Using the unnamed code and rVV10, the minimum direct gap, maximum zone-centre phonon frequency without LO shift and mean nearest-neighbour distance were calculated for 7 crystals of four elements, as listed in the table below.

| crystal | structure | minimum direct gap (eV) | max. phonon at Γ, no LO shift (cm⁻¹) | mean nearest-neighbour distance (Å) |
|---|---|---|---|---|
| SnH9C3I | P2_1/m | 3.58 | 3075.3 | 1.2968 |
| GeSnPb2F8 | P4mm | 3.43 | 478.6 | 2.2645 |
| NbPb2BiO6 | Pmm2 | 1.54 | 775.9 | 2.1048 |
| ZrHfSe2S2 | P3m1 | 1.21 | 307.2 | 2.6235 |
| H15C14SO | P-1 | 0.74 | 3109.9 | 1.1752 |
| Pt3SnSe4S4 | P2/m | 0.58 | 310.4 | 2.5243 |
| GeBiSb3Te7 | P3m1 | 0.20 | 156.5 | 3.0838 |

Sorted by mean nearest-neighbour distance, the crystals stand in exactly the reverse order of the one by maximum zone-centre phonon frequency without LO shift, without a single exception. GeBiSb3Te7 has the largest mean nearest-neighbour distance in the table, at 3.0838 Å, and H15C14SO the smallest, at 1.1752 Å.